**Notes on minimum direct gaps of crystals that contain aluminium**

This table holds the minimum direct gaps of 10 crystals that contain aluminium, calculated with optB88-vdW in CP2K 2026.2. I did not relax the structures with the method used for these numbers. They were relaxed with r2SCAN first. The mean atomic mass needs no calculation beyond the formula itself.

| crystal | structure | mean atomic mass (u) | minimum direct gap (eV) |
|---|---|---|---|
| Al2In3As5 | R3m | 77.30 | 0.181 |
| AlGa4As5 | R3m | 68.05 | 0.543 |
| AlGa2SbAs2 | I-4m2 | 73.01 | 0.255 |
| LiAlO2 | P4_12_12 | 16.48 | 4.878 |
| Al2GaInO6 | R3 | 33.45 | 3.446 |
| Al4SbP3 | R3m | 40.33 | 0.778 |
| Al4AsP3 | R3m | 34.47 | 2.433 |
| InAlN2 | Cm | 42.45 | 1.274 |
| La2ScAlO6 | P4/mmm | 44.58 | 2.874 |
| AlAgO2 | P6_3/mmc | 41.71 | 2.631 |

LiAlO2 has the largest minimum direct gap in the table, 4.878 eV, and Al2In3As5 has the smallest minimum direct gap, 0.181 eV. As a rule in this table, a larger minimum direct gap goes together with a lower mean atomic mass.

I note La2ScAlO6 against Al4SbP3 as an exception: the minimum direct gap is 2.874 eV vs. 0.778 eV, so the minimum direct gap of La2ScAlO6 is larger, while its mean atomic mass, 44.58 u, is higher than the 40.33 u I get for Al4SbP3. Taking only the 4 crystals that contain oxygen, I get a mean minimum direct gap of 3.457 eV, against 0.911 eV for all other entries.